## Progress table: Fermi velocity, density and lattice parameter a of crystals of the CsCl type that contain cadmium

I have now computed Fermi velocity, density and lattice parameter a for 6 crystals of the CsCl type that contain cadmium with r2SCAN, running the unnamed code, and the results are collected in the following table.

\begin{tabular}{lrrr}
\hline
crystal & mean Fermi velocity (×10⁵ m/s) & density (g/cm³) & a (Å) \\
\hline
CaCd & 7.9 & 4.55 & 3.817 \\
LaCd & 3.0 & 6.86 & 3.933 \\
ZnCd & 14.8 & 8.06 & 3.321 \\
GdCd & 4.8 & 8.43 & 3.759 \\
CdCu & 14.5 & 9.34 & 3.151 \\
CdAu & 15.8 & 13.63 & 3.353 \\
\hline
\end{tabular}

As far as I can see, the density tends to run against the lattice parameter a: where the lattice parameter a is larger, the density is usually lower. The trend does not hold for LaCd and CaCd. Although the lattice parameter a of LaCd is larger (3.933 Å compared with 3.817 Å), its density of 6.86 g/cm³ is higher than the 4.55 g/cm³ of CaCd.